I ran MS2 calculations in VASP 6.6.1 for 8 crystals of two elements, and the table gives their densities of states near the Fermi level. Before these calculations, I relaxed the crystal structures with PBE. Mean atomic masses are taken from the formulas and are not calculated results.

\begin{tabular}{lrr}
\hline
crystal & mean atomic mass (u) & DOS within 0.2 eV of the Fermi level (states/eV per atom) \\
\hline
NbW4 (C2/m) & 165.7 & 0.389 \\
Ta2Ni (I4/mcm) & 140.2 & 0.967 \\
CuAu (P4/mmm) & 130.3 & 0.315 \\
AlAu (R-3m) & 112.0 & 0.352 \\
RuMo (P4/mmm) & 98.5 & 1.056 \\
In2O (Pn-3m) & 81.9 & 0.516 \\
SiSn (P-3m1) & 73.4 & 0.248 \\
FeNi (P4/mmm) & 57.3 & 0.641 \\
\hline
\end{tabular}

In this set, RuMo has the highest density of states near the Fermi level and SiSn the lowest density of states near the Fermi level, with values of 1.056 states/eV per atom and 0.248 states/eV per atom. In this table, the mean atomic mass and the density of states near the Fermi level show no clear relation.